## Crystals of four elements, calculated minimum direct gap and effective electron mass

For 8 crystals of four elements, the minimum direct gap and effective electron mass given below were calculated with PW91, using VASP 6.6.1. The structures used here had been relaxed previously with a separate method, PBEsol. The mean atomic mass is not a result of the calculations. It follows from the chemical formula.

| crystal | structure | minimum direct gap (eV) | electron mass (mₑ) | mean atomic mass (u) |
|---|---|---|---|---|
| ScAl4InN6 | Cm | 2.990 | 0.317 | 29.31 |
| InSbOF5 | C2/m | 1.017 | 0.388 | 43.45 |
| Ga2CuAgO4 | P-6m2 | 1.185 | 0.428 | 46.86 |
| MgHf2ZnO6 | R3 | 4.663 | 0.428 | 54.27 |
| TlAgGe2O6 | R-3 | 0.528 | 0.295 | 55.35 |
| La2LuAlO6 | P4/mmm | 2.196 | 0.731 | 57.58 |
| CuAuRe2O8 | I-4 | 0.799 | 1.005 | 63.41 |
| CsRbBa2Cl6 | P4/mmm | 4.676 | 0.486 | 70.57 |

The effective electron mass and the mean atomic mass tend to increase together across the table. Although InSbOF5 has a larger effective electron mass than TlAgGe2O6 (0.388 mₑ and 0.295 mₑ), its mean atomic mass of 43.45 u is lower than the 55.35 u of TlAgGe2O6. CuAuRe2O8 has the largest effective electron mass in the table, 1.005 mₑ. The smallest value, 0.295 mₑ, belongs to TlAgGe2O6.